Listed below are the distance to the site's neighbours and change in volume per atom of 8 point defects in crystals that contain rhenium, as calculated with PBEsol in VASP 6.6.1.

| crystal | crystal structure | defect | mean distance to neighbours (Å) | change in volume (%) |
|---|---|---|---|---|
| ReMoTe2S2 | Imm2 | 25% Bi | 2.9538 | 1.932 |
| ReMoO6 | P4mm | 16.7% F | 1.9385 | 2.243 |
| Re3N | Amm2 | Nb-doped, +3% biaxial strain in the (11-20) plane, cell of 32 atoms | 2.8271 | 0.362 |
| ReSeS | F-43m | N-doped, cell of 24 atoms | 2.0506 | -1.681 |
| Fe3Re | P6_3/mmc | 25% Cd | 2.5761 | 3.510 |
| MgTaZnRe | F-43m | Mo-doped, cell of 32 atoms | 2.7580 | 0.463 |
| Re3MoO12 | Pmmm | Nb-doped, cell of 32 atoms | 1.9500 | 1.397 |
| Be4GaRe | F-43m | Li-doped, cell of 48 atoms | 2.5910 | -0.282 |

In this table, distance to the site's neighbours and change in volume per atom show no clear relation. Of all entries, ReMoTe2S2 with 25% Bi has the largest distance to the site's neighbours (2.9538 Å) and ReMoO6 with 16.7% F the smallest (1.9385 Å).